# Mean nearest-neighbour distances calculated for crystals of space group P3m1

The 18 crystals of space group P3m1 in the table below were treated with PBE+D3 in CP2K, and their calculated mean nearest-neighbour distances are listed. The mean atomic mass given in the table is derived from the composition alone and is not a result of the calculations.

| crystal | mean nearest-neighbour distance (Å) | mean atomic mass (u) |
|---|---|---|
| AlB2AsP2 | 2.0350 | 30.91 |
| AlGaPN | 2.0760 | 35.42 |
| LiGaInCuO4 | 1.8911 | 39.88 |
| CsLiSO | 2.1693 | 46.98 |
| GaInBP3 | 2.2089 | 48.05 |
| AlInP2 | 2.4208 | 50.94 |
| Al3SbAsP | 2.4610 | 51.43 |
| Zn3SeS2 | 2.3538 | 56.54 |
| Zn2SeS | 2.3644 | 60.45 |
| GaInP2 | 2.4265 | 61.62 |
| LaLuO3 | 2.2880 | 72.38 |
| GaInAs2 | 2.5340 | 83.60 |
| AlIn2Sb2As | 2.6832 | 95.84 |
| InAlSb2 | 2.7287 | 96.33 |
| GaInSb2 | 2.7386 | 107.02 |
| ZnCdTe2 | 2.7142 | 108.25 |
| NaBiTeSe | 2.8613 | 109.64 |
| Zn3HgTe4 | 2.6806 | 113.39 |

The mean atomic mass and the mean nearest-neighbour distance broadly increase together across the table. This tendency is not without exceptions. LaLuO3 has a higher mean atomic mass than Al3SbAsP (72.38 u against 51.43 u), yet its mean nearest-neighbour distance is smaller (2.2880 Å against 2.4610 Å). Zn3HgTe4 and InAlSb2 likewise run against the trend, since Zn3HgTe4 has the higher mean atomic mass (113.39 u against 96.33 u) but a smaller mean nearest-neighbour distance (2.6806 Å against 2.7287 Å).